### Band gaps of crystals that contain cadmium

The values of band gaps in this table are calculated, not measured. They come from HSE03 runs in VASP for 8 crystals that contain cadmium. All calculations start from structures that had been relaxed with r2SCAN. The mean atomic mass is given for reference. It follows from the formula alone.

| crystal | mean atomic mass (u) | band gap (eV) |
|---|---|---|
| HgCdSe2 (P4/mmm) | 117.74 | 0.000 |
| Mg2ZnCdO4 (P4/mmm) | 36.30 | 1.561 |
| CdTe (NiAs type) | 120.00 | 0.000 |
| Cd8Te5Se3 (Pm) | 110.89 | 0.952 |
| BaCd2As2 (P-3m1) | 102.40 | 0.788 |
| Cd2PCl (P3m1) | 72.81 | 0.000 |
| Mg2Cd3O5 (Imm2) | 46.58 | 1.681 |
| BaCd2P2 (P-3m1) | 84.82 | 1.340 |

Where the mean atomic mass is higher, the band gap is mostly smaller. Cd8Te5Se3 and Cd2PCl do not fit the tendency. The mean atomic mass is 110.89 u for Cd8Te5Se3 and 72.81 u for Cd2PCl. The band gap is 0.952 eV for Cd8Te5Se3 and 0.000 eV for Cd2PCl, so the band gap of Cd8Te5Se3 is larger.